## Crystals of space group Pm: computed band gaps

The table lists band gaps for 8 crystals of space group Pm, calculated at the mBJ level with VASP 6.6.1. Structures used here come from an earlier relaxation with PBE. Values of mean atomic mass come from the chemical formula rather than from the calculations.

```
crystal     band gap (eV)  mean atomic mass (u)
Si4GeSnN8           3.777                 29.70
YAlGa2N4            2.504                 38.92
Cu2H2SO             0.867                 29.53
Al2GaInN4           2.527                 36.82
WSnO5               1.536                 54.65
Si2Ge3SnN8          3.257                 36.06
MgZn2CdS4           3.410                 49.46
Zn3AlGaO6           2.811                 35.35
```

The band gap of Si4GeSnN8, 3.777 eV, is the largest band gap listed, while that of Cu2H2SO, 0.867 eV, is the smallest band gap. The band gap and the mean atomic mass show no clear relation in this table. The mean band gap is 1.738 eV for the 3 crystals that contain oxygen and 3.095 eV for all others. Calculations of this kind do not show whether all of these crystals can be made. Some of them exist only on paper.